### Band gaps across a set of crystals of three elements

Calculations with PBEsol+U in SIESTA provide the band gaps of the 14 crystals of three elements gathered in the table below. All structures had first been relaxed with PBEsol, and the present calculations were carried out on these relaxed structures. Of the quantities in the table, only the mean atomic mass is not a calculated result, being given by the formula of each crystal.

```
crystal                   band gap (eV)  mean atomic mass (u)
Li8SiO6 (P6_3cm)                   4.59                 11.97
Li8TiO6 (P6_3cm)                   4.28                 13.29
Li4GeO4 (Cmcm)                     4.21                 18.27
TiSi3O8 (C2)                       4.71                 21.68
CaCrO4 (I4_1/amd)                  2.40                 26.01
KZnF3 (cubic perovskite)           4.10                 32.29
CuSeO4 (Cmcm)                      0.40                 34.42
HfTi3O8 (C222)                     2.71                 37.51
TiSnO4 (Pmn2_1)                    1.96                 38.43
CrSnO4 (Cmmm)                      0.00                 39.12
HfTiO4 (Pmn2_1)                    3.68                 48.39
La2WO6 (I-42m)                     4.05                 61.96
TaTlO3 (Pbcm)                      3.02                 86.67
TlBiO3 (Pbcm)                      0.00                 92.27
```

Grouping the crystals shows a mean band gap of 4.36 eV for the 3 that contain lithium, set against 2.46 eV for all the others. Comparing the band gap with the mean atomic mass, one finds that a larger band gap goes with a lower mean atomic mass in most of the table. A departure from this tendency is seen for La2WO6 and CuSeO4. Of the two, La2WO6 has the larger band gap, 4.05 eV compared with 0.40 eV, whereas its mean atomic mass, 61.96 u, is higher than the 34.42 u of CuSeO4. HfTiO4 and CaCrO4 form another such case. The band gap of HfTiO4 (3.68 eV) is larger than that of CaCrO4 (2.40 eV), and still the mean atomic mass of HfTiO4 is higher, at 48.39 u compared with 26.01 u.